A table of lithium interstitials in crystals that contain oxygen with maximum shift of a host atom, defect formation energy and maximum gap near the Fermi level

The table below has 14 lithium interstitials in crystals that contain oxygen in it. The columns are maximum shift of a host atom, defect formation energy and maximum gap near the Fermi level. None of it is measured. It all comes from PBE runs in the unnamed code.

<table>
<tr><th>crystal</th><th>crystal structure</th><th>defect</th><th>max. shift of a host atom (Å)</th><th>defect formation energy (eV)</th><th>max. gap near the Fermi level (eV)</th></tr>
<tr><td>Al2O3</td><td>Pbcn</td><td>Li interstitial, cell of 41 atoms</td><td>0.316</td><td>5.452</td><td>5.24</td></tr>
<tr><td>CaO</td><td>I4/mmm</td><td>Li interstitial, +3% biaxial strain in the (001) plane, cell of 33 atoms</td><td>0.255</td><td>2.599</td><td>3.56</td></tr>
<tr><td>SiO2</td><td>P6_322</td><td>Li interstitial, cell of 37 atoms</td><td>0.491</td><td>1.715</td><td>5.11</td></tr>
<tr><td>GaBO3</td><td>R-3c</td><td>Li interstitial, cell of 41 atoms</td><td>0.384</td><td>1.676</td><td>3.60</td></tr>
<tr><td>MgZnCdO3</td><td>P3m1</td><td>Li interstitial, cell of 25 atoms</td><td>0.388</td><td>1.438</td><td>0.94</td></tr>
<tr><td>HfO2</td><td>P2_1/c</td><td>Li interstitial, cell of 25 atoms</td><td>0.207</td><td>1.404</td><td>3.91</td></tr>
<tr><td>YScSi2O7</td><td>C2</td><td>Li interstitial, cell of 34 atoms</td><td>0.274</td><td>1.356</td><td>4.85</td></tr>
<tr><td>ZnCr2O4</td><td>I4_1/amd</td><td>Li interstitial, cell of 29 atoms</td><td>0.325</td><td>1.254</td><td>1.21</td></tr>
<tr><td>Gd2O3</td><td>Ia-3</td><td>Li interstitial, cell of 41 atoms</td><td>0.223</td><td>0.828</td><td>2.84</td></tr>
<tr><td>ZnSb2O4</td><td>P4_2/mbc</td><td>Li interstitial, cell of 29 atoms</td><td>0.787</td><td>0.107</td><td>2.02</td></tr>
<tr><td>Si2GeO6</td><td>C2</td><td>Li interstitial, cell of 37 atoms</td><td>0.564</td><td>-0.081</td><td>3.18</td></tr>
<tr><td>Mg2Zn5O7</td><td>R3m</td><td>Li interstitial, cell of 43 atoms</td><td>0.184</td><td>-0.434</td><td>0.68</td></tr>
<tr><td>GaInO3</td><td>C2/m</td><td>Li interstitial, cell of 31 atoms</td><td>0.294</td><td>-0.842</td><td>1.41</td></tr>
<tr><td>VS2O8</td><td>R3</td><td>Li interstitial, cell of 34 atoms</td><td>0.253</td><td>-4.839</td><td>1.40</td></tr>
</table>

Sort by the maximum shift of a host atom and look at the defect formation energy. It jumps around. No clear relation. The Li interstitial in CaO and the Li interstitial in VS2O8 have nearly equal maximum shifts of a host atom, 0.255 Å and 0.253 Å. Their defect formation energies differ clearly, 2.599 eV and -4.839 eV.

These are neutral defects. Any atom added or removed comes from or goes to the pure element.